**Lattice parameter a and band gap for a set of crystals of space group R-3m that contain chlorine**

Listed are 7 crystals of space group R-3m that contain chlorine together with their lattice parameter a and band gap. The values were calculated in VASP 6.6.1 with r2SCAN+rVV10.

```
crystal  a (Å)  band gap (eV)
K2BrCl    4.52            5.2
SnPbCl4   4.32            2.5
NaCuCl2   3.76            2.1
ZrNCl     3.61            2.0
HfNCl     3.56            2.5
ScCl      3.50            0.0
MoCl      2.99            0.0
```

Crystals with a larger band gap tend, on the whole, to have a larger lattice parameter a as well. One departure from this pattern concerns HfNCl and NaCuCl2. The band gap of HfNCl is larger (2.5 eV against 2.1 eV), while its lattice parameter a is smaller (3.56 Å against 3.76 Å).